In the table that follows, 7 crystals that contain thallium are listed together with their effective hole mass and density. These values were not measured but calculated, with LDA in GPAW 26.7.0. The mean atomic mass was not a result of the calculations. It followed directly from the formula.

```
crystal            hole mass (mₑ)  mean atomic mass (u)  density (g/cm³)
KTlTeCl6 (F-43m)             2.25                  64.9             4.21
KTlTeCl6 (R-3m)              1.96                  64.9             4.21
KTlH4N2 (Pm)                 0.56                  34.4             4.67
CsTlCl3 (Fm-3m)              0.47                  88.7             4.71
Cs2TlBiF6 (Fm-3m)            0.32                  79.3             6.10
InTl2I3 (Cmmm)               0.26                 150.7             7.54
TlBr (CsCl type)             0.25                 142.1             8.38
```

As a tendency, the effective hole mass decreased across the table as the density increased.